For 11 crystals of the Cu3Au type, the density of states near the Fermi level and Fermi velocity are given in the following table. The values were obtained from calculations with PBE in Elk 10.4.9. The crystal structures used here had been relaxed beforehand with a different method, PBEsol. It should be kept in mind that the mean atomic mass follows from the formula and is not a result of the calculations.

| crystal | DOS within 0.2 eV of the Fermi level (states/eV per atom) | mean atomic mass (u) | mean Fermi velocity (×10⁵ m/s) |
|---|---|---|---|
| LiAl3 | 0.31 | 22 | 11.969 |
| YIn3 | 0.44 | 108 | 7.178 |
| ZrAl3 | 0.45 | 43 | 7.174 |
| VRh3 | 0.60 | 90 | 4.822 |
| HfIr3 | 0.68 | 189 | 5.064 |
| InPt3 | 0.74 | 175 | 3.998 |
| TiZn3 | 0.78 | 61 | 3.578 |
| HfRh3 | 0.85 | 122 | 4.412 |
| AgPt3 | 0.87 | 173 | 4.056 |
| FePt3 | 1.09 | 160 | 3.069 |
| Ni3Pt | 1.61 | 93 | 2.389 |

It can be seen that Fermi velocity and density of states near the Fermi level mostly run in opposite directions: the crystals with a higher Fermi velocity usually have a lower density of states near the Fermi level. The trend does not hold everywhere. Compared with InPt3, HfRh3 has a higher Fermi velocity (4.412 ×10⁵ m/s against 3.998 ×10⁵ m/s), but its density of states near the Fermi level is higher (0.85 states/eV per atom against 0.74 states/eV per atom). A second case of this kind is given by AgPt3 and TiZn3. The Fermi velocity is 4.056 ×10⁵ m/s for AgPt3 and 3.578 ×10⁵ m/s for TiZn3, so it is higher for AgPt3. The density of states near the Fermi level, however, is 0.87 states/eV per atom for AgPt3 and 0.78 states/eV per atom for TiZn3, which means that it is higher for AgPt3. For Ni3Pt, the density of states near the Fermi level is highest in the table, at 1.61 states/eV per atom. For LiAl3, it is lowest, at 0.31 states/eV per atom.